### Calculated band gaps of crystals of space group P6_3mc

The table lists band gaps for 8 crystals of space group P6_3mc, calculated with LDA in FLEUR. The calculations use structures relaxed previously with PBE. The mean atomic mass is taken from the formula, not computed.

```
crystal,band gap (eV),mean atomic mass (u)
GaIn2As3,0.00,87.35
ScGa2N3,2.07,37.74
MgCd2Te3,0.78,105.32
AlGa2N3,2.33,34.74
SiSnC2,1.08,42.70
TaCuS2,0.00,77.15
ZnTe,0.85,96.49
ScGaAu,0.00,103.88
```

On the whole, the band gap is smaller for crystals whose mean atomic mass is higher. An exception: MgCd2Te3 has a higher mean atomic mass than GaIn2As3 (105.32 u against 87.35 u), yet its band gap is larger (0.78 eV against 0.00 eV). Expect LDA band gaps to be smaller than measured band gaps, as is usual for this method.